The following table contains 16 crystals of space group P6/mmm. For each, the mean nearest-neighbour distance and shear modulus were computed with PBE in the unnamed code.

```
crystal    mean nearest-neighbour distance (Å)  shear modulus (GPa)
CaPd5                                   2.7556                   51
HfBe5                                   2.2345                  122
ZrHfBe10                                2.2385                  118
Co6MoSi6                                2.3629                  137
ZrBe5                                   2.2497                  114
WO3                                     1.9145                  114
CaCu5                                   2.5815                   41
Zr3NbB8                                 2.0472                  222
LaZn3Si2                                2.7025                   31
MoO3                                    1.9095                  102
CaNi5                                   2.5001                   65
CdCo6Ge6                                2.4550                   65
LaAg3Si2                                2.7692                   35
LiMgC12                                 1.5743                  112
MgB2                                    2.0177                  117
LaLuRh6B4                               2.3622                  105
```

The shear modulus ranges from 31 GPa for LaZn3Si2 to 222 GPa for Zr3NbB8. Crystals with a higher shear modulus tend to have a smaller mean nearest-neighbour distance, although the relation is not strict. One departure from the trend concerns Co6MoSi6 and MoO3. With a shear modulus of 137 GPa, Co6MoSi6 lies above MoO3 at 102 GPa, but its mean nearest-neighbour distance, 2.3629 Å, is larger than that of MoO3, 1.9095 Å. The tendency likewise fails for HfBe5 relative to LiMgC12. With values of 122 GPa and 112 GPa, the shear modulus of HfBe5 is higher, whereas its mean nearest-neighbour distance (2.2345 Å) is larger than that of LiMgC12 (1.5743 Å). ZrBe5 and LiMgC12 differ little in shear modulus, with 114 GPa and 112 GPa respectively, but considerably in mean nearest-neighbour distance, with 2.2497 Å and 1.5743 Å. The mean shear modulus is 151 GPa for the 3 crystals that contain zirconium and 84 GPa for all other crystals in the table.